For 10 crystals of the Cu3Au type that contain iodine we ran PBE calculations in VASP 6.6.1. The table shows the resulting volume per atom and density. The mean atomic mass in the table is not a calculated result. It follows directly from the formula.

| crystal | mean atomic mass (u) | volume per atom (Å³) | density (g/cm³) |
|---|---|---|---|
| W3I | 170 | 17.90 | 15.73 |
| Ta3I | 167 | 19.45 | 14.29 |
| Ni3I | 76 | 13.85 | 9.08 |
| Fe3I | 74 | 15.15 | 8.07 |
| Cu3I | 79 | 16.83 | 7.83 |
| V3I | 70 | 15.34 | 7.57 |
| Cd3I | 116 | 30.06 | 6.41 |
| CuI3 | 111 | 32.55 | 5.67 |
| SrI3 | 117 | 38.50 | 5.05 |
| B3I | 40 | 13.47 | 4.91 |

The volume per atom ranges from 13.47 Å³ for B3I up to 38.50 Å³ for SrI3. Crystals with a higher mean atomic mass tend to have a larger volume per atom as well, though not in every case. An example that breaks the pattern: W3I (mean atomic mass 170 u, volume per atom 17.90 Å³) and CuI3 (mean atomic mass 111 u, volume per atom 32.55 Å³). Although the mean atomic mass of W3I is higher, its volume per atom is smaller. Another exception is Ni3I: it has a higher mean atomic mass than V3I (76 u versus 70 u), but its volume per atom is smaller (13.85 Å³ versus 15.34 Å³).

PBE usually gives volumes slightly larger than measured ones, and so densities slightly too low.